Calculations with PBE in GPAW give the density, formation energy, density of states near the Fermi level and volume per atom shown here. The set holds 10 crystals that contain tantalum.

```
crystal,density (g/cm³),formation energy (eV/atom),DOS within 0.2 eV of the Fermi level (states/eV per atom),volume per atom (Å³)
Ta3Ge (Pm-3n),14.7,-0.150,1.1,17.34
TiTaC (P3m1),9.9,-0.628,1.0,13.53
Ta2S5 (I4/mmm),3.6,-0.537,0.4,34.45
Ta4AlInC2 (P-6m2),12.2,-0.489,0.4,15.11
Ta2VSi6 (Fmmm),7.5,-0.379,0.3,14.26
TaNb2C3 (P-3m1),9.9,-0.647,0.3,11.22
TaVTe8 (P422),7.0,-0.217,0.3,29.62
TaWSi2Ge2 (C2/m),10.4,-0.189,0.3,15.08
Sr2TaVO6 (P4/mmm),6.5,-2.842,0.2,12.82
Ta2CO (P-6m2),14.2,-1.116,0.0,11.40
```

The largest volume per atom belongs to Ta2S5 (34.45 Å³). The smallest volume per atom belongs to TaNb2C3 (11.22 Å³). In most cases, the volume per atom is larger when the formation energy is higher. This is a tendency, not a law. Take TaWSi2Ge2 and Ta2S5. TaWSi2Ge2 has the higher formation energy, −0.189 eV/atom against −0.537 eV/atom. But its volume per atom is smaller, 15.08 Å³ against 34.45 Å³.